The table lists density of states near the Fermi level and defect formation energy for 13 point defects in crystals that contain zirconium, calculated at the PBEsol level with CP2K.

| crystal | crystal structure | defect | DOS within 0.4 eV of the Fermi level (states/eV per atom) | defect formation energy (eV) |
|---|---|---|---|---|
| ZrTi3Si8 | C222 | Ti vacancy (10-fold site), cell of 35 atoms | 0.404 | 4.1 |
| ZrNbN2 | P-6m2 | Nb-on-Zr antisite, cell of 36 atoms | 0.353 | 1.0 |
| Zr2TaCo2Si3 | Cmc2_1 | Ta vacancy, cell of 47 atoms | 0.675 | 3.5 |
| ZrTiN2 | Pmmn | Ti vacancy, cell of 31 atoms | 0.368 | 3.9 |
| ZrHfN2 | P-6m2 | Zr-on-Hf antisite, −1.2% biaxial strain in the (0001) plane, cell of 36 atoms | 0.251 | 0.2 |
| ZrHfCN | P3m1 | H interstitial, cell of 37 atoms | 0.289 | 0.5 |
| Zr5CN4 | R-3m | C interstitial, cell of 31 atoms | 0.296 | 4.6 |
| ZrNbW2N4 | Pmm2 | N vacancy (next to 2 Nb, 3 W and 1 Zr), cell of 31 atoms | 0.298 | 2.0 |
| ZrSi | Cmcm | Si interstitial, cell of 25 atoms | 0.350 | 4.2 |
| ZrHf | WC type | Zr-on-Hf antisite, +3% biaxial strain in the (0001) plane, cell of 36 atoms | 1.003 | 0.1 |
| Zr2Hf2C3N | R-3m | C interstitial, cell of 33 atoms | 0.205 | 4.6 |
| ZrHfC2 | R-3m | C vacancy (next to 6 Zr), cell of 31 atoms | 0.200 | 1.4 |
| Zr3HfN4 | C2/m | N vacancy (next to 2 Hf and 4 Zr), cell of 31 atoms | 0.316 | 3.7 |

No clear link between defect formation energy and density of states near the Fermi level appears among these crystals. The mean defect formation energy is 3.9 eV for the 3 crystals that contain silicon and 2.2 eV for all others.

The defects are neutral, and their energies are for atoms exchanged with the pure elements.